Below are 9 crystals of space group I-42d that contain arsenic with their effective hole mass, lattice parameter c, minimum direct gap and volume per atom. The values come from calculations with r2SCAN, run in VASP 6.6.1.

```
crystal,hole mass (mₑ),c (Å),minimum direct gap (eV),volume per atom (Å³)
ZnSnAs2,0.061,11.7677,0.3,25.3
ZnGeAs2,0.090,11.2072,0.6,22.6
CdSiAs2,0.158,10.9426,1.1,24.0
MgGeAs2,0.191,11.1113,1.2,24.6
SrSiAs2,0.303,8.0859,1.4,25.5
BeGeAs2,0.189,10.8557,1.4,19.8
ZnSiAs2,0.181,10.9260,1.4,21.5
MgSiAs2,0.259,10.6995,1.5,23.4
CaSiAs2,0.317,8.2973,1.8,24.2
```

Crystals with a larger effective hole mass mostly have a smaller lattice parameter c. Compare MgGeAs2 and ZnSiAs2. MgGeAs2 has a larger effective hole mass, 0.191 mₑ against 0.181 mₑ. Yet its lattice parameter c is larger, 11.1113 Å against 10.9260 Å. Consider ZnSiAs2 10.9260 Å, ZnGeAs2 11.2072 Å, ZnSnAs2 11.7677 Å. One element goes down a group from each crystal to the next. The lattice parameter c rises every time.